Computed values of minimum direct gaps: crystals that contain oxygen

Calculations with GLLB-SC in GPAW gave the minimum direct gaps shown here for 9 crystals that contain oxygen. Lattice parameters and atomic positions come from an earlier relaxation with LDA. Mean atomic masses are taken from the formulas, not from the calculations.

\begin{tabular}{lrr}
\hline
crystal & minimum direct gap (eV) & mean atomic mass (u) \\
\hline
ScInCu2O4 (C2/m) & 2.92 & 43.86 \\
ZrWO5 (I4mm) & 3.41 & 50.72 \\
BaCaTi2O6 (Fm-3m) & 3.97 & 36.91 \\
TiO2 (C2/m) & 5.33 & 26.62 \\
SiGeN2O (Cm) & 6.11 & 28.95 \\
Ba2CaTeO6 (I4/m) & 6.31 & 53.83 \\
Hf3SnO8 (P-43m) & 6.88 & 65.18 \\
ZrHf3O8 (P-4m2) & 7.60 & 62.89 \\
SiO2 (P4\_12\_12) & 9.98 & 20.03 \\
\hline
\end{tabular}

ScInCu2O4 has the smallest minimum direct gap in the table, at 2.92 eV. The largest minimum direct gap, 9.98 eV, is found for SiO2. A relation between minimum direct gap and mean atomic mass cannot be made out from these values. Whether each of these crystals can be synthesized is not established by these calculations, and some are known only as hypothetical structures.